Table of density and Fermi velocity for crystals that contain scandium

Below are the density and Fermi velocity of 9 crystals that contain scandium. They were calculated, not measured. The method was PBEsol, and the program was VASP. The column of mean atomic mass was not calculated. It is derived from each formula.

```
crystal   structure  mean atomic mass (u)  density (g/cm³)  mean Fermi velocity (×10⁵ m/s)
ScAl2        P6/mmm                  33.0             3.04                           5.391
YSc2           R-3m                  59.6             3.84                           2.197
Sc2CuAg        P4mm                  65.3             5.92                           1.682
ScVGa2         Pmmm                  58.8             6.29                           2.960
ScMnCoMo       P4mm                  63.7             7.64                           2.008
Sc2CoPb      P4/mmm                  89.0             7.66                           4.215
ScHfC2         R-3m                  61.9             8.34                           5.893
ScTa          P-3m1                 113.0             9.41                           2.209
ScTiPt2        Amm2                 120.7            11.99                           3.212
```

ScHfC2 has the highest Fermi velocity of the table, 5.893 ×10⁵ m/s. Sc2CuAg has the lowest, 1.682 ×10⁵ m/s. A crystal's Fermi velocity gives no clear hint of its density in this set. YSc2 and ScTa have nearly the same Fermi velocity, 2.197 ×10⁵ m/s and 2.209 ×10⁵ m/s. Their densities differ clearly, 3.84 g/cm³ against 9.41 g/cm³.